Films with (110) faces and their ionisation energy and minimum direct gap

The table lists the ionisation energy and minimum direct gap of 8 films with (110) faces. All values were calculated with HSE06 in VASP. Structure relaxation was done separately, with PBEsol.

| crystal | crystal structure | film | ionisation energy (eV) | minimum direct gap (eV) |
|---|---|---|---|---|
| CdS(110) | rock salt | 9.5 Å | 5.36 | 0.6 |
| Hg2TeSe(110) | – | 9 Å, Te at the surface | 5.23 | 1.2 |
| BP(110) | zinc blende | 20.8 Å | 5.92 | 2.3 |
| AlP(110) | zinc blende | 11.6 Å | 6.24 | 2.4 |
| GaCuSe2(110) | I-42d | 4.0 Å | 6.20 | 2.8 |
| BN(110) | zinc blende | 6.4 Å | 7.47 | 4.0 |
| NaBr(110) | rock salt | 6.3 Å | 6.61 | 4.6 |
| CsF(110) | rock salt | 8.5 Å | 6.54 | 5.7 |

The range of the ionisation energy runs from 5.23 eV for Hg2TeSe(110) to 7.47 eV for BN(110). Crystals with a larger minimum direct gap mostly have a higher ionisation energy as well. This is a tendency, not a strict rule. One exception is CsF(110) against BN(110). CsF(110) has the larger minimum direct gap (5.7 eV against 4.0 eV). Yet its ionisation energy is lower: 6.54 eV against 7.47 eV.